### Calculated outward shift of the neighbours and maximum gap near the Fermi level of point defects in crystals that contain titanium

We ran PBEsol calculations in VASP 6.6.1 for 14 point defects in crystals that contain titanium and report their outward shift of the neighbours and maximum gap near the Fermi level in the following table.

| crystal | crystal structure | defect | mean outward shift of neighbours (Å) | max. gap near the Fermi level (eV) |
|---|---|---|---|---|
| TiRuTe | half-Heusler | Ti vacancy, cell of 23 atoms | 0.0 | 0.21 |
| TiCoCuO4 | Imma | O vacancy (next to 2 Co, 1 Cu and 1 Ti), cell of 27 atoms | 0.0 | 0.25 |
| TiPtSn | half-Heusler | Pt-on-Ti antisite, cell of 24 atoms | 0.0 | 0.28 |
| BaTi2PbO6 | P4mm | Ti vacancy, cell of 29 atoms | 0.2 | 0.88 |
| MgTi2P2O10 | P2_1/c | P vacancy, cell of 29 atoms | 0.0 | 1.56 |
| Hf2TiSnO8 | Immm | Ti-on-Hf antisite, cell of 24 atoms | −0.1 | 1.72 |
| Ti4PbP6O24 | R-3 | O vacancy (site 2 of 4), cell of 34 atoms | −0.3 | 2.04 |
| ZrTi3O8 | C222 | Ti vacancy (site 2 of 2), cell of 35 atoms | 0.2 | 2.11 |
| Mg4ZrTiO8 | C2/m | Mg vacancy (6-fold site), cell of 27 atoms | 0.2 | 2.12 |
| TiO2 | P6_422 | Ti vacancy, cell of 26 atoms | 0.0 | 2.17 |
| Mg4HfTiO8 | P222_1 | O vacancy (site 1 of 4), cell of 27 atoms | 0.0 | 2.39 |
| HfTiO4 | I-4m2 | Ti-on-Hf antisite, −1.6% biaxial strain in the (001) plane, cell of 30 atoms | −0.1 | 2.40 |
| ZrTi2Pb3O9 | Pm | Zr-on-Pb antisite (4-fold site), cell of 30 atoms | 0.0 | 2.60 |
| ZrHfTi2O8 | P2 | Zr-on-Ti antisite (site 2 of 2), cell of 24 atoms | 0.1 | 3.05 |

The largest maximum gap near the Fermi level belongs to the Zr-on-Ti antisite in ZrHfTi2O8, at 3.05 eV. The smallest belongs to the Ti vacancy in TiRuTe, at 0.21 eV. For these crystals, knowing the maximum gap near the Fermi level tells you little about the outward shift of the neighbours. If we take only the 4 crystals that contain zirconium, the mean maximum gap near the Fermi level is 2.47 eV, compared with 1.39 eV for the remaining ones.